## Maximum shift of a host atom and maximum gap near the Fermi level of point defects in crystals that contain strontium

The table lists maximum shift of a host atom and maximum gap near the Fermi level for 15 point defects in crystals that contain strontium. All values were calculated with PBEsol in VASP 6.6.1.

| crystal | crystal structure | defect | max. shift of a host atom (Å) | max. gap near the Fermi level (eV) |
|---|---|---|---|---|
| SrCaAsI | Pmm2 | Sr vacancy, cell of 31 atoms | 2.028 | 0.691 |
| Sr2ScVO6 | I4/m | V-on-Sr antisite, cell of 30 atoms | 0.896 | 1.537 |
| SrCaSi | Pnma | Ca interstitial, cell of 25 atoms | 0.612 | 0.387 |
| SrCaTi2O6 | I-42m | Li interstitial, cell of 41 atoms | 0.541 | 2.336 |
| SrHfN2 | R-3m | Sr interstitial, cell of 29 atoms | 0.519 | 0.563 |
| SrLa2P2Cl2 | Cc | P interstitial, cell of 29 atoms | 0.423 | 0.508 |
| SrTiO3 | cubic perovskite | Li interstitial, cell of 41 atoms | 0.336 | 1.955 |
| Sr2NCl | R-3m | Sr vacancy, +1% biaxial strain in the (0001) plane, cell of 27 atoms | 0.279 | 1.958 |
| SrMgSe2 | R-3m | Li interstitial, −1.5% biaxial strain in the (0001) plane, cell of 29 atoms | 0.253 | 2.250 |
| SrSnO3 | Imma | Sr-on-Sn antisite, cell of 30 atoms | 0.230 | 2.662 |
| BaSrO2 | C2/m | Ba-on-Sr antisite, −3.6% biaxial strain in the (11-20) plane, cell of 36 atoms | 0.098 | 1.796 |
| BaSr7Ti8O24 | Pm-3m | Sr vacancy (site 3 of 3), cell of 39 atoms | 0.078 | 1.962 |
| Sr2TaAlO6 | Fm-3m | Sr vacancy, cell of 39 atoms | 0.072 | 3.738 |
| Ba2SrTi3O9 | Amm2 | Sr-on-Ba antisite (site 1 of 2), cell of 30 atoms | 0.047 | 1.988 |
| BaSrZrHfO6 | P4/mmm | Hf-on-Zr antisite, cell of 40 atoms | 0.018 | 3.329 |

For the Sr vacancy in Sr2TaAlO6 the maximum gap near the Fermi level is 3.738 eV, the largest value here. For the Ca interstitial in SrCaSi it is 0.387 eV, the smallest value. Crystals with a larger maximum shift of a host atom mostly have a smaller maximum gap near the Fermi level. An exception: the Li interstitial in SrCaTi2O6 has a larger maximum shift of a host atom than the Ba-on-Sr antisite in BaSrO2 (0.541 Å against 0.098 Å), yet its maximum gap near the Fermi level of 2.336 eV is larger than the 1.796 eV of the Ba-on-Sr antisite in BaSrO2. The mean maximum gap near the Fermi level is 2.367 eV for crystals that contain oxygen, of which there are 9. For the rest it is 1.059 eV.